The table below lists the mean nearest-neighbour distance, density and formation energy of 14 crystals that contain tin, all calculated with PET-OMat-S in UPET. It should be kept in mind that these calculations do not establish whether each crystal can be made. Some of the crystals exist only on paper.

```
crystal             mean nearest-neighbour distance (Å)  density (g/cm³)  formation energy (eV/atom)
RbKSn2I6 (P4/mmm)                                3.3899            3.788                     -0.9880
Mg4Si2GeSnN8 (P1)                                1.8669            3.959                     -0.8588
Ti2SnC (P6_3/mmc)                                2.3494            6.241                     -0.7601
HfSnS4 (R-3m)                                    2.6399            5.271                     -0.6685
Cd4SnTeSe4 (R3m)                                 2.9080            6.601                     -0.4286
Ca3La3Sn2 (Pmmm)                                 3.5526            4.960                     -0.4128
PtSn3Se4S4 (C2/m)                                2.5386            5.421                     -0.3792
Co2Ni2Si7Sn (Fmm2)                               2.3214            5.486                     -0.3196
Hg2Sn2TeS3 (Pmmm)                                2.8365            7.072                     -0.1771
Sn4P3 (R-3m)                                     2.7284            5.538                     -0.0533
Fe3Sn2 (R-3m)                                    2.6006            8.274                      0.0113
Fe7Sn4 (P-6m2)                                   2.5345            8.349                      0.1528
SiSn (I-4m2)                                     2.7940            5.548                      0.3858
GeSn6C5 (Cm)                                     2.2420            6.404                      0.7548
```

Crystals with a higher density tend to have a higher formation energy as well, although the trend is not without exceptions. The trend does not hold for Ti2SnC and PtSn3Se4S4. Although the density of Ti2SnC is higher (6.241 g/cm³ compared with 5.421 g/cm³), its formation energy of -0.7601 eV/atom is lower than the -0.3792 eV/atom of PtSn3Se4S4. Among the crystals listed, GeSn6C5 has the highest formation energy, at 0.7548 eV/atom, while RbKSn2I6 has the lowest, at -0.9880 eV/atom.